For 7 crystals of space group Pmma that contain tin, the formation energy, density and lattice parameter a below were calculated with PBEsol in VASP. Mean atomic mass comes from the formula, not from the calculations.

| crystal | mean atomic mass (u) | formation energy (eV/atom) | density (g/cm³) | a (Å) |
|---|---|---|---|---|
| SnPb | 163 | 0.178 | 7.11 | 4.734 |
| Si4GeSn | 51 | 0.088 | 3.73 | 3.995 |
| Cu3AuSn4 | 108 | -0.085 | 9.19 | 5.200 |
| CuAu3Sn4 | 141 | -0.159 | 10.88 | 5.445 |
| CoAuSn2 | 123 | -0.164 | 10.68 | 5.332 |
| Ni3AuSn4 | 106 | -0.273 | 9.72 | 5.205 |
| ZnCdSnO4 | 51 | -1.492 | 6.64 | 6.168 |

Formation energy and lattice parameter a mostly move in opposite directions here. CuAu3Sn4 runs against this: its formation energy is higher than that of Ni3AuSn4 (-0.159 eV/atom against -0.273 eV/atom), but its lattice parameter a is larger (5.445 Å against 5.205 Å). The lattice parameter a is largest for ZnCdSnO4 (6.168 Å) and smallest for Si4GeSn (3.995 Å).